**Calculated substitution energy and maximum gap near the Fermi level of point defects in crystals that contain oxygen**

The substitution energy and maximum gap near the Fermi level shown here for 7 point defects in crystals that contain oxygen come from PBE calculations run in GPAW.

| crystal | crystal structure | defect | substitution energy (eV) | max. gap near the Fermi level (eV) |
|---|---|---|---|---|
| ZrHfSi2O8 | I-4 | F-doped, cell of 24 atoms | 2.139 | 4.1 |
| ZrO2 | P2_1/c | Y-doped, cell of 24 atoms | 2.317 | 3.8 |
| AlIn3O6 | R3 | Si-doped, cell of 40 atoms | 1.813 | 1.4 |
| TaNbO5 | Pmm2 | Mo-doped, cell of 28 atoms | 3.231 | 1.3 |
| TaNO | P2_1/c | Mo-doped, cell of 24 atoms | 3.259 | 1.2 |
| MgZn3O4 | P3m1 | Cl-doped, cell of 32 atoms | 2.412 | 1.1 |
| MgZnO2 | P3m1 | In-doped, cell of 32 atoms | 3.416 | 1.1 |

On the whole, a larger maximum gap near the Fermi level goes along with a lower substitution energy in this table. Not every pair fits. The maximum gap near the Fermi level of Mo-doped TaNO is larger than that of Cl-doped MgZn3O4 (1.2 eV against 1.1 eV), and still the substitution energy of Mo-doped TaNO is higher (3.259 eV against 2.412 eV).

The defect energies are for neutral defects, with atoms taken from or given to the pure elements.